The maximum zone-centre phonon frequency without LO shift and formation energy of 9 crystals that contain magnesium follow. They were calculated with VASP 6.6.1, using rev-vdW-DF2. The mass column needs no calculation. The formula fixes it.

| crystal | mean atomic mass (u) | max. phonon at Γ, no LO shift (cm⁻¹) | formation energy (eV/atom) |
|---|---|---|---|
| SrMgI4 (R-3m) | 103 | 281.96 | -1.48 |
| MgSnSe2 (P4mm) | 75 | 281.89 | -0.60 |
| MgPbO2 (P4/nmm) | 66 | 637.06 | -1.87 |
| MgTiSe3 (P4mm) | 62 | 400.87 | -0.82 |
| MgAl2Se4 (R-3m) | 56 | 460.72 | -0.99 |
| MgSnS2 (P4mm) | 52 | 366.07 | -0.80 |
| MgSnO2 (P4mm) | 44 | 599.21 | -1.97 |
| MgSnO3 (R3m) | 38 | 692.90 | -1.96 |
| MgIn2H8 (P-3m1) | 24 | 1871.85 | 0.14 |

As a rule, the maximum zone-centre phonon frequency without LO shift is lower where the mean atomic mass is higher. The rule is not strict. Not every pair fits. For MgPbO2 the mean atomic mass is 66 u and the maximum zone-centre phonon frequency without LO shift is 637.06 cm⁻¹. For MgSnS2 they are 52 u and 366.07 cm⁻¹. The maximum zone-centre phonon frequency without LO shift of MgPbO2 is higher, although its mean atomic mass is higher. MgIn2H8 has the highest maximum zone-centre phonon frequency without LO shift in the table, 1871.85 cm⁻¹. MgSnSe2 has the lowest maximum zone-centre phonon frequency without LO shift, 281.89 cm⁻¹.